# Computed mean nearest-neighbour distance and density of states near the Fermi level across crystals that contain molybdenum

Below you'll find mean nearest-neighbour distance and density of states near the Fermi level of 13 crystals that contain molybdenum, as calculated with PBEsol in VASP 6.6.1. Mean atomic masses are taken from the formulas rather than calculated.

```
crystal,structure,mean nearest-neighbour distance (Å),DOS within 0.2 eV of the Fermi level (states/eV per atom),mean atomic mass (u)
TaMo2,P4/mmm,2.7384,0.469,124
FeCo3Cu3Mo,P-4m2,2.4947,1.010,65
NbIr6Mo,P-6m2,2.7082,0.468,168
Ru5Mo,P-6m2,2.6438,0.920,100
Nb2MoCN2,I4/mmm,2.1513,0.509,54
NbMo2Si6,C222,2.5409,0.281,50
Mg2MoP2F,P-6m2,2.1718,0.273,38
Co8NiMo,P3m1,2.4331,0.991,63
HfMo,WC type,2.7767,0.870,137
ZrTi3MoN5,R3m,2.1294,0.390,40
Zr2TiMoN2,Amm2,2.1078,0.580,59
MoC,NiAs type,2.1604,0.374,54
ScGa2Mo,Pmm2,2.7616,0.705,70
```

There is a tendency for mean nearest-neighbour distance and mean atomic mass to rise together: where the mean nearest-neighbour distance is larger, the mean atomic mass is usually higher too. Not every crystal follows the trend. For Mg2MoP2F the mean nearest-neighbour distance is 2.1718 Å, larger than the 2.1078 Å of Zr2TiMoN2, and still its mean atomic mass (38 u) is lower than that of Zr2TiMoN2 (59 u). There is also a mismatch between NbMo2Si6 and Co8NiMo. With 2.5409 Å, NbMo2Si6 has a larger mean nearest-neighbour distance than Co8NiMo at 2.4331 Å, and still the mean atomic mass of NbMo2Si6, 50 u, is lower than the 63 u found for Co8NiMo. HfMo and ScGa2Mo have nearly the same mean nearest-neighbour distance (2.7767 Å and 2.7616 Å), yet their mean atomic mass differs clearly, 137 u against 70 u.